## Data on crystals of space group C2/m: transverse speed of sound, minimum optical phonon frequency, longitudinal speed of sound and Poisson's ratio

The following data cover 8 crystals of space group C2/m. Their transverse speed of sound, minimum optical phonon frequency, longitudinal speed of sound and Poisson's ratio were calculated with EAM, using LAMMPS 22 Jul 2025.

```
crystal   transverse speed of sound (km/s)  min. optical phonon at Γ (cm⁻¹)  longitudinal speed of sound (km/s)  Poisson's ratio
TiMo6                                  3.4                           107.74                                 6.3             0.29
WMo3                                   3.3                           127.74                                 6.2             0.31
CoNi4                                  3.0                           156.65                                 5.7             0.30
TaW2Mo2                                2.8                            99.65                                 5.3             0.30
CoNi2Pd                                2.4                           115.05                                 4.9             0.34
Ni3Pd                                  2.5                            91.62                                 4.9             0.33
Co4NiPt2                               2.0                            78.08                                 4.5             0.37
NiCu2Pt                                2.1                            97.17                                 4.4             0.35
```

The highest minimum optical phonon frequency in the table belongs to CoNi4, at 156.65 cm⁻¹, and the lowest to Co4NiPt2, at 78.08 cm⁻¹. There is a general tendency for a higher minimum optical phonon frequency to be accompanied by a higher longitudinal speed of sound. CoNi4 is an exception: its minimum optical phonon frequency is higher than that of TiMo6 (156.65 cm⁻¹ against 107.74 cm⁻¹), yet its longitudinal speed of sound is lower (5.7 km/s against 6.3 km/s).